# Table of net spin moment per atom and work function for films with (110) faces

The table lists net spin moment per atom and work function for 12 films with (110) faces. All values were calculated with PBEsol in SIESTA.

```
crystal         crystal structure                     film  net moment per atom (μB)  work function (eV)
Mn2Fe5Si7(110)                  –  14 Å, Mn at the surface                       0.2                4.69
HfGaCo2(110)                    –   9 Å, Ga at the surface                       0.3                4.48
Ni(110)                       fcc                   12.2 Å                       0.7                4.33
ZrCrN2(110)                P4/mmm                    8.8 Å                       0.7                2.76
Li3Mn2Ag5(110)                  –  11 Å, Mn at the surface                       0.8                4.07
MnCo2Si(110)              Heusler                    3.9 Å                       1.1                4.51
FeCoPd(110)                  I4mm                    3.9 Å                       1.8                4.59
Fe2CoAu(110)                 Pmmm                    4.3 Å                       1.9                4.79
Mn2CoO3(110)                    –   9 Å, Co at the surface                       1.9                4.10
Fe3Ni2(110)                I4/mmm                    7.1 Å                       1.9                4.24
MnFeNi2(110)                 Pmmm                    4.0 Å                       2.0                4.42
FeCo(110)               CsCl type                    7.9 Å                       2.2                4.71
```

The work function does not follow the net spin moment per atom in any clear way. FeCo(110) has the largest net spin moment per atom in the table, 2.2 μB. Mn2Fe5Si7(110) has the smallest net spin moment per atom, 0.2 μB. Averaged over the 6 crystals that contain iron, the net spin moment per atom is 1.7 μB. For the others it is 0.9 μB.